The table lists 11 crystals that contain aluminium with their volume per atom and formation energy. All values were calculated with PBEsol in VASP.

| crystal | structure | volume per atom (Å³) | formation energy (eV/atom) |
|---|---|---|---|
| Al2CuRu | Amm2 | 13.081 | -0.500 |
| Al2In6Sb7As | Cm | 32.312 | -0.096 |
| Sc2AlGa3P6 | P31m | 22.063 | -0.526 |
| Al4Ir15 | P4/mmm | 14.416 | -0.151 |
| AlGa3P2N2 | Cmm2 | 15.222 | -0.400 |
| Al4Ag | R-3m | 16.227 | -0.040 |
| Al2In4Sb5As | P3m1 | 31.652 | -0.074 |
| YSc2Al2N5 | R3m | 10.650 | -1.625 |
| ZrAl2PbO6 | P4/mmm | 10.137 | -2.632 |
| Al2InAsP4 | P3m1 | 21.994 | -0.200 |
| VAlMoGe3 | Cm | 14.603 | -0.225 |

The formation energy is highest for Al4Ag (-0.040 eV/atom) and lowest for ZrAl2PbO6 (-2.632 eV/atom). The volume per atom and the formation energy tend to rise together. A larger volume per atom usually comes with a higher formation energy. Sc2AlGa3P6 and Al4Ir15 break the tendency. With 22.063 Å³, Sc2AlGa3P6 has a larger volume per atom than Al4Ir15, which has 14.416 Å³. Yet the formation energy of Sc2AlGa3P6, -0.526 eV/atom, is lower than that of Al4Ir15, -0.151 eV/atom.